Survey of Fermi velocity and density of states near the Fermi level in crystals of two elements

Each row gives the calculated Fermi velocity and density of states near the Fermi level for one of 10 crystals of two elements. The calculations used LDA, run in CP2K. The structures used here are those obtained by relaxation with PBEsol.

| crystal | structure | mean Fermi velocity (×10⁵ m/s) | DOS within 0.2 eV of the Fermi level (states/eV per atom) |
|---|---|---|---|
| InCu | CsCl type | 11.3 | 0.386 |
| Si3C | R3m | 8.1 | 0.216 |
| AlCu | WC type | 8.5 | 0.237 |
| TiGa | P4/mmm | 4.3 | 0.691 |
| LaIn3 | Cu3Au type | 4.8 | 0.540 |
| NiBi | NiAs type | 5.8 | 0.651 |
| YGa2 | P6/mmm | 6.4 | 0.406 |
| MnGa | P4/mmm | 5.2 | 0.468 |
| CrTe | NiAs type | 3.8 | 0.637 |
| GaIn | CsCl type | 14.4 | 0.403 |

The highest Fermi velocity in the table belongs to GaIn (14.4 ×10⁵ m/s), the lowest to CrTe (3.8 ×10⁵ m/s). Where the Fermi velocity is higher, the density of states near the Fermi level is mostly lower. An exception is GaIn. With a higher Fermi velocity than Si3C (14.4 ×10⁵ m/s and 8.1 ×10⁵ m/s), it has the higher density of states near the Fermi level (0.403 states/eV per atom and 0.216 states/eV per atom).